Below are the distance to the site's neighbours and change in volume per atom of 11 tantalum-doped crystals. All values were calculated with PET-OMat-S+D3(BJ) using UPET.

| crystal | crystal structure | defect | mean distance to neighbours (Å) | change in volume (%) |
|---|---|---|---|---|
| HfSe2 | CdI2 type | Ta-doped, cell of 27 atoms | 2.61 | −1.954 |
| Zr3HfO8 | Pmm2 | Ta-doped, cell of 24 atoms | 1.95 | −1.405 |
| Hf2AlPt2Sb | I-42d | Ta-doped, cell of 24 atoms | 2.93 | −0.747 |
| Ba3Nb2O8 | R-3m | Ta-doped, cell of 26 atoms | 1.86 | −0.034 |
| WSeS | P3m1 | Ta-doped, cell of 36 atoms | 2.45 | 0.024 |
| MoSe2 | P6_3/mmc | Ta-doped, −2% biaxial strain in the (0001) plane, cell of 24 atoms | 2.55 | 0.067 |
| Hf3TiO8 | I-42m | Ta-doped, cell of 24 atoms | 1.94 | 0.138 |
| HfWO5 | Cc | Ta-doped, cell of 28 atoms | 2.01 | 0.277 |
| MoS2 | P6_3/mmc | Ta-doped, cell of 24 atoms | 2.43 | 0.607 |
| W2SeS3 | P3m1 | Ta-doped, cell of 24 atoms | 2.49 | 0.834 |
| ZnTe | zinc blende | Ta-doped, cell of 32 atoms | 2.73 | 1.198 |

At the top end of the distance to the site's neighbours column is Ta-doped Hf2AlPt2Sb (2.93 Å), and at the bottom end is Ta-doped Ba3Nb2O8 (1.86 Å). Across these crystals, the change in volume per atom does not follow the distance to the site's neighbours in any obvious direction. Averaged over the 4 crystals that contain oxygen, the distance to the site's neighbours is 1.94 Å. The other crystals average 2.60 Å. Ta-doped Zr3HfO8 and Ta-doped Hf3TiO8 have almost the same distance to the site's neighbours (1.95 Å and 1.94 Å), but their change in volume per atom differs clearly, −1.405 % against 0.138 %.